# Formation energy and mean nearest-neighbour distance in crystals that contain niobium

For 10 crystals that contain niobium, the formation energy and mean nearest-neighbour distance given below were calculated with PBEsol, using VASP.

| crystal | structure | formation energy (eV/atom) | mean nearest-neighbour distance (Å) |
|---|---|---|---|
| Ti3NbSi2C2 | Pmm2 | -0.32 | 2.267 |
| Lu2NbAlO7 | Cm | -3.24 | 1.880 |
| Li2TaNbO6 | C2 | -2.68 | 1.979 |
| SrNbO3 | Pnma | -2.98 | 2.141 |
| TiTaNb2Ru4 | Amm2 | -0.36 | 2.655 |
| BaCaNb2O6 | P4/mmm | -2.92 | 2.166 |
| Ti3Nb2N5 | R-3m | -1.66 | 2.128 |
| Nb6AlIr | Pm-3 | -0.34 | 2.607 |
| Ta3Nb3AlPt | R3 | -0.31 | 2.630 |
| NbCu | Cmcm | 0.07 | 2.552 |

In general, the formation energy is higher where the mean nearest-neighbour distance is larger. TiTaNb2Ru4 departs from this tendency: its mean nearest-neighbour distance is larger than that of NbCu (2.655 Å against 2.552 Å), yet its formation energy is lower (-0.36 eV/atom against 0.07 eV/atom). The 4 crystals in the table that contain oxygen differ in mean formation energy from the others: -2.96 eV/atom compared with -0.49 eV/atom. The formation energy is highest for NbCu, at 0.07 eV/atom, and lowest for Lu2NbAlO7, at -3.24 eV/atom.